## Crystals that contain arsenic, calculated band gap and effective electron mass

The table below lists the band gap and effective electron mass of 10 crystals that contain arsenic, calculated with r2SCAN+D3(BJ)-ATM in the unnamed plane-wave code. The crystal structures had been relaxed with PBE beforehand. No calculation was needed for the mean atomic mass, which followed from the formula.

```
crystal,band gap (eV),mean atomic mass (u),electron mass (mₑ)
Ca3BAsO3 (P6_3/mmc),2.75,31.75,0.29
Sr3BAsO3 (P6_3/mmc),2.40,49.57,0.28
Ba3BAsO3 (P6_3/mmc),1.84,68.21,0.89
Al2Ga3AsP4 (R3m),1.65,46.20,0.39
Al2SbAs (P-4m2),1.06,62.66,0.16
Cs6InAs3 (P2_1/m),0.90,113.70,0.25
Cs7K5In2As6 (Pm),0.76,90.25,0.24
Cs9K3In2As6 (Pm),0.73,99.63,0.23
K6InAs3 (P2_1/m),0.67,57.42,0.18
Cs3K9In2As6 (Pm),0.54,71.49,0.19
```

The effective electron mass ranged from 0.16 mₑ for Al2SbAs to 0.89 mₑ for Ba3BAsO3. As a rule, where the effective electron mass was larger, the band gap was larger too.

Against the tendency, Cs9K3In2As6 shows a larger effective electron mass than Al2SbAs (0.23 mₑ vs. 0.16 mₑ), while its band gap is smaller (0.73 eV vs. 1.06 eV). Of the entries, 3 contain boron. Their mean effective electron mass was 0.49 mₑ, against 0.23 mₑ for the others.

The results said nothing about whether all of these crystals could be made. Several were purely hypothetical.